# Maximum atomic spin moment and gap between filled and empty levels for arsenic-doped crystals

7 arsenic-doped crystals, each with its maximum atomic spin moment and gap between filled and empty levels. The numbers come from my PBEsol calculations in VASP.

| crystal | crystal structure | defect | max. spin moment of an atom (μB) | gap between filled and empty levels (eV) |
|---|---|---|---|---|
| NaInSe2 | R-3m | As-doped, cell of 28 atoms | 0.2 | 0.000 |
| NiCN2 | Cmcm | As-doped, cell of 32 atoms | 1.1 | 0.000 |
| HfO2 | P2_1/c | As-doped, cell of 24 atoms | 0.3 | 0.449 |
| CaFeP2O7 | P-1 | As-doped, cell of 44 atoms | 3.6 | 0.419 |
| Al2SeS | – | As-doped, sheet, cell of 32 atoms | 0.2 | 0.322 |
| ZnGa2S4 | P-42m | As-doped, cell of 28 atoms | 0.3 | 0.260 |
| Ba2TiSnO6 | Amm2 | As-doped, cell of 30 atoms | 0.3 | 0.000 |

I find no clear relation between the gap between filled and empty levels and the maximum atomic spin moment in this table.